For 15 crystals that contain tin, minimum direct gaps were calculated with PBE in Quantum ESPRESSO, and the table gives the results. Structures come from an earlier relaxation with PBEsol. Mean atomic mass needs no calculation and is derived from the formula.

| crystal | minimum direct gap (eV) | mean atomic mass (u) |
|---|---|---|
| Si7Sn (P-43m) | 0.19 | 39.41 |
| SnPb2TeSe2 (I4mm) | 0.24 | 136.44 |
| Si3GeSn2 (I-4m2) | 0.26 | 65.72 |
| SiSn (zinc blende) | 0.69 | 73.40 |
| SnC (wurtzite) | 1.03 | 65.36 |
| Zr2HfSnS8 (I-4) | 1.14 | 61.34 |
| K2Sn2O3 (I2_13) | 1.18 | 51.94 |
| SnO2 (C2/c) | 1.25 | 50.24 |
| SnO2 (I4_1/amd) | 1.96 | 50.24 |
| ZrSiSn2O8 (Cmm2) | 2.09 | 40.39 |
| SnPbO3 (P4mm) | 2.11 | 74.78 |
| HfSnO4 (I4_1/amd) | 2.62 | 60.20 |
| SnSiO4 (P2_1) | 2.68 | 35.13 |
| Hf4Hg3SnO12 (Im-3) | 2.70 | 81.32 |
| ZrSnO4 (I-4m2) | 3.49 | 45.66 |

Knowing the mean atomic mass of a crystal here says little about its minimum direct gap. Mean minimum direct gap: 2.23 eV for the 9 crystals that contain oxygen, 0.59 eV for the others.